Notes on crystals that contain vanadium: net spin moment per atom and formation energy

The table below covers 10 crystals that contain vanadium. Its columns give the net spin moment per atom and formation energy. None of these values was measured. They come from LDA calculations in CP2K 2026.2.

| crystal | net moment per atom (μB) | formation energy (eV/atom) |
|---|---|---|
| VAsSe4 (P-6m2) | 0.132 | -0.27 |
| VBiAs2Br2 (Pmm2) | 0.004 | -0.38 |
| VTeSe (P-3m1) | 0.257 | -0.51 |
| VAsCl (P3m1) | 0.250 | -0.66 |
| VSnS4 (P2/m) | 0.101 | -0.70 |
| ZrVSe4 (Pc) | 0.171 | -0.88 |
| V2O3 (R-3c) | 0.398 | -2.64 |
| VO2 (P2_1/c) | 0.333 | -2.64 |
| VO2 (P4_2/mnm) | 0.313 | -2.70 |
| TiVO3 (R3c) | 0.260 | -2.97 |

Compare the formation energy with the net spin moment per atom. On the whole, a higher formation energy comes with a smaller net spin moment per atom. The tendency does not always hold. For V2O3 the formation energy is -2.64 eV/atom, for TiVO3 it is -2.97 eV/atom. The net spin moment per atom of V2O3 is 0.398 μB, which is larger than the 0.260 μB of TiVO3. VTeSe against VSnS4 breaks the tendency too. The formation energy is -0.51 eV/atom for VTeSe and -0.70 eV/atom for VSnS4, so VTeSe has the higher formation energy. Even so, VTeSe has the larger net spin moment per atom, with 0.257 μB against 0.101 μB.